# Density of states at the Fermi level and formation energy for a set of crystals of three elements

Calculations with PBE in VASP were carried out for 9 crystals of three elements, and the resulting density of states at the Fermi level and formation energy are collected in the table. No calculation is needed for the mean atomic mass, which is fixed by the formula of each crystal.

```
crystal           DOS at the Fermi level (states/eV per atom)  mean atomic mass (u)  formation energy (eV/atom)
ScNbC2 (R-3m)                                            0.16                  40.5                     -0.6802
ZnSnO3 (Cm)                                              0.04                  46.4                     -1.3716
AlGaFe2 (P4/mmm)                                         1.14                  52.1                     -0.1990
HfMoN2 (P-3m1)                                           0.25                  75.6                     -0.8549
HfMoP2 (Imm2)                                            0.15                  84.1                     -0.9371
Ni4Te3Se (P-6m2)                                         0.52                  87.1                     -0.1887
Ta2WC3 (P-3m1)                                           0.40                  97.0                     -0.3532
HfTaSi2 (R-3m)                                           0.60                 103.9                     -0.3184
Cu3Au3Sn2 (Pm)                                           0.29                 127.4                     -0.0284
```

Of all entries, AlGaFe2 has the highest density of states at the Fermi level, at 1.14 states/eV per atom, while ZnSnO3 has the lowest density of states at the Fermi level, at 0.04 states/eV per atom. Where a crystal has a higher formation energy than another, its density of states at the Fermi level is in most cases higher as well. A counterexample is given by Cu3Au3Sn2 and HfTaSi2. Although Cu3Au3Sn2 has the higher formation energy (-0.0284 eV/atom against -0.3184 eV/atom), a lower density of states at the Fermi level is obtained for it (0.29 states/eV per atom against 0.60 states/eV per atom).